Listed are 6 crystals of space group Cmc2_1 with their band gap and mean nearest-neighbour distance, as calculated with rev-vdW-DF2 in CP2K. Unlike the other columns, the mean atomic mass comes from the formula alone.

```
crystal   band gap (eV)  mean nearest-neighbour distance (Å)  mean atomic mass (u)
Li2SiO3            5.12                                 1.73                  15.0
BrF3               1.91                                 1.89                  34.2
La2Ti2O7           2.84                                 1.98                  44.1
Mg2SbN3            1.33                                 2.04                  35.4
SeS3               0.00                                 2.19                  43.8
Cd2HgS3            0.44                                 2.57                  86.9
```

In most cases, the band gap decreases as the mean nearest-neighbour distance increases. Against this tendency, La2Ti2O7 has a larger mean nearest-neighbour distance than BrF3 (1.98 Å against 1.89 Å) and still a larger band gap (2.84 eV against 1.91 eV).